**Computed formation energy, minimum direct gap and lattice parameter c of crystals of space group P2_1/c that contain phosphorus**

Below are the formation energy, minimum direct gap and lattice parameter c of 7 crystals of space group P2_1/c that contain phosphorus. These were computed, not measured. We used r2SCAN as run in the unnamed code. The mean atomic mass in the table followed directly from each formula.

```
crystal,formation energy (eV/atom),mean atomic mass (u),minimum direct gap (eV),c (Å)
RuPSe,-0.5401,70.3,1.0,6.02
HgP4,0.0144,64.9,0.9,7.83
RhP2,-0.7416,55.0,0.8,5.86
CdP4,-0.1425,47.3,0.8,7.66
CoP2,-0.5298,40.3,0.6,5.59
ZnP4,-0.1489,37.9,0.5,7.41
MgAlPO5,-2.9523,20.3,6.0,5.45
```

HgP4 had the largest lattice parameter c in the table, 7.83 Å. MgAlPO5 had the smallest, 5.45 Å. We saw a tendency in the table. Where the lattice parameter c was larger, the formation energy was mostly higher too. An exception appeared with RuPSe. Its lattice parameter c of 6.02 Å exceeded the 5.59 Å of CoP2. Its formation energy of -0.5401 eV/atom was nonetheless lower than that of CoP2, which was -0.5298 eV/atom. Consider ZnP4 7.41 Å, CdP4 7.66 Å, HgP4 7.83 Å. Only one element changed, moving down a group. The lattice parameter c increased every time.